Calculated density and density of states near the Fermi level of crystals of space group Pm-3m

This table contains 13 crystals of space group Pm-3m. For each, the density and density of states near the Fermi level were calculated with r2SCAN in GPAW 26.7.0.

```
crystal	density (g/cm³)	DOS within 0.2 eV of the Fermi level (states/eV per atom)
Lu3InC	10.08	0.1
CaAl6	1.46	0.1
CaGa6	3.68	0.1
Zn3PbTe4	7.18	0.2
NbO	7.26	0.3
Si	2.89	0.4
In	6.83	0.5
Te	6.58	0.5
Sc3GeSn	4.33	0.5
YGa6	4.18	0.6
Ti3InC	5.93	0.6
Ti3AlGe	4.01	0.9
NbC	6.28	1.0
```

In this set, the density of states near the Fermi level does not follow the density in any clear way. Splitting the table gives 3 crystals that contain indium, with a mean density of 7.61 g/cm³. The other crystals average 4.79 g/cm³.